# Computed Young's modulus, effective hole mass, minimum direct gap and formation energy, crystals of space group P-6m2

For 11 crystals of space group P-6m2, the table gives the Young's modulus, effective hole mass, minimum direct gap and formation energy as calculated with LDA in CP2K.

```
crystal   Young's modulus (GPa)  hole mass (mₑ)  minimum direct gap (eV)  formation energy (eV/atom)
In3Br2Cl                  10.81            0.20                     0.89                     −0.8415
Ca2PBr                    32.16            0.83                     1.48                     −1.5066
GaSe                      47.33            0.19                     0.73                     −0.5675
Al2SeS                    49.44            0.47                     2.25                     −0.8443
GaInS2                    50.79            0.30                     0.94                     −0.6786
GaB3P2N2                  84.55            0.18                     0.57                      0.0325
CrMoSe4                   87.38            1.32                     0.61                     −0.5836
AlB3P2N2                 100.73            0.20                     0.56                     −0.2067
SiGe                     148.75            0.19                     0.66                      0.0277
YAlN2                    154.29            0.26                     0.58                     −1.4394
B4PN3                    164.79            0.08                     0.35                     −0.4680
```

As a rule, where the Young's modulus is higher, the minimum direct gap is smaller. One departure is seen for Al2SeS, whose Young's modulus of 49.44 GPa is higher than the 10.81 GPa of In3Br2Cl, while its minimum direct gap of 2.25 eV is larger than the 0.89 eV of In3Br2Cl.